## Computed surface energy and mean nearest-neighbour distance across films that contain molybdenum

This section collects surface energy and mean nearest-neighbour distance for 10 films that contain molybdenum. The values are results of PBEsol calculations carried out with GPAW 26.7.0.

```
crystal,crystal structure,film,surface energy (J/m²),mean nearest-neighbour distance (Å)
IrMo(11-20),WC type,6.9 Å,3.47,2.61
GaMoAs(100),I4mm,8.2 Å,2.06,2.61
TaWMo(110),I4mm,4.5 Å,3.22,2.57
VMoGe4(100),P2_1/m,6.3 Å,1.94,2.54
WMoSi4(001),I4_1/amd,7.8 Å,2.65,2.53
W2MoSi6(001),C222,6.6 Å,2.33,2.52
TiMoSi4(001),P2/c,11.8 Å,2.04,2.47
AlMoB(001),Cmcm,9.3 Å,3.06,2.14
HfNb2MoC4(010),C2/m,6.3 Å,3.21,2.09
TiMoN(110),I4_1md,5.9 Å,2.96,1.96
```

The highest surface energy in the table belongs to IrMo(11-20), at 3.47 J/m², and the lowest to VMoGe4(100), at 1.94 J/m². In this table, the surface energy and the mean nearest-neighbour distance show no clear relation to each other. Averaged over the 3 crystals that contain silicon, the surface energy is 2.34 J/m². For the remaining crystals the average is 2.85 J/m².